Crystals of space group P4/mmm: mean nearest-neighbour distance and density

In this section we turn to 8 crystals of space group P4/mmm, whose mean nearest-neighbour distance and density were calculated with LAK using VASP 6.6.1 and are set out in the table below.

| crystal | mean nearest-neighbour distance (Å) | density (g/cm³) |
|---|---|---|
| HfNiSi2 | 2.7100 | 8.489 |
| CaCuO2 | 2.0872 | 4.658 |
| YInN2 | 2.4183 | 6.800 |
| ZrNiSi2 | 2.7333 | 5.810 |
| Ba2ZrHfO6 | 2.2792 | 7.056 |
| TiNiSi2 | 2.6037 | 5.259 |
| RbKBr2 | 3.3674 | 3.091 |
| CaTi2PbO6 | 2.1124 | 6.019 |

No clear connection between the density and the mean nearest-neighbour distance can be made out in this table. The densities range from 3.091 g/cm³ for RbKBr2 up to 8.489 g/cm³ for HfNiSi2. In the series TiNiSi2 5.259 g/cm³, ZrNiSi2 5.810 g/cm³, HfNiSi2 8.489 g/cm³, where only one element changes as one moves down a group of the periodic table, the density rises at each step.